## Values of change in volume per atom and distance to the site's neighbours in a set of point defects in crystals that contain magnesium

For 6 point defects in crystals that contain magnesium, the change in volume per atom and distance to the site's neighbours were calculated with optB88-vdW using SIESTA, and the results are collected below.

| crystal | crystal structure | defect | change in volume (%) | mean distance to neighbours (Å) |
|---|---|---|---|---|
| Mg7ZnO8 | P2/m | 14.3% Li | −0.9 | 2.166 |
| MgZn2CdS4 | R3m | Al-doped, cell of 32 atoms | 1.4 | 2.360 |
| Mg2ZnHgO4 | Pmmm | 25% Sb, +1% biaxial strain in the (100) plane | 5.8 | 2.435 |
| MgZnCdS3 | P3m1 | Ga-doped, cell of 36 atoms | 0.1 | 2.473 |
| MgZn3S4 | P3m1 | 25% As | 3.4 | 2.519 |
| MgZn2O3 | R3 | 8.33% Cl | 6.5 | 2.528 |

Crystals with a larger change in volume per atom tend to have a larger distance to the site's neighbours as well. Exceptions exist. One is Al-doped MgZn2CdS4, whose change in volume per atom of 1.4 % is larger than the 0.1 % of Ga-doped MgZnCdS3, while its distance to the site's neighbours of 2.360 Å is smaller than the 2.473 Å of Ga-doped MgZnCdS3. The largest distance to the site's neighbours in the table belongs to MgZn2O3 with 8.33% Cl (2.528 Å), the smallest distance to the site's neighbours to Mg7ZnO8 with 14.3% Li (2.166 Å).